## Crystals of space group C2/c: calculated band gap, density, volume per atom and formation energy

The table lists 12 crystals of space group C2/c with their band gap, density, volume per atom and formation energy, calculated with PBEsol in VASP 6.6.1.

| crystal | band gap (eV) | density (g/cm³) | volume per atom (Å³) | formation energy (eV/atom) |
|---|---|---|---|---|
| AlTlF4 | 4.38 | 6.3 | 13.6 | -2.9934 |
| Al2Si2O7 | 5.10 | 3.2 | 10.6 | -2.9891 |
| ZnSi2SnO6 | 3.16 | 4.2 | 13.4 | -2.2351 |
| HfTi2CN2 | 0.00 | 8.5 | 10.3 | -1.6407 |
| ZnGeO3 | 1.77 | 5.5 | 11.2 | -1.6363 |
| CdSe2O5 | 3.04 | 4.8 | 15.0 | -0.9549 |
| Cu2GeO2 | 0.96 | 6.2 | 12.4 | -0.7350 |
| KCoSe2 | 0.00 | 4.4 | 23.9 | -0.5709 |
| Ni4B3 | 0.00 | 7.7 | 8.3 | -0.3387 |
| CuS | 0.00 | 5.1 | 15.7 | -0.1750 |
| Pt4B3 | 0.00 | 16.2 | 11.9 | -0.0918 |
| SiGe | 0.43 | 3.9 | 21.3 | 0.0073 |

The highest formation energy belongs to SiGe, at 0.0073 eV/atom. The lowest belongs to AlTlF4, at -2.9934 eV/atom. Crystals with a higher formation energy mostly have a smaller band gap. For Cu2GeO2 and HfTi2CN2, the formation energy is -0.7350 eV/atom and -1.6407 eV/atom, and the band gap is 0.96 eV and 0.00 eV. Here the crystal with the higher formation energy has the larger band gap, against the tendency.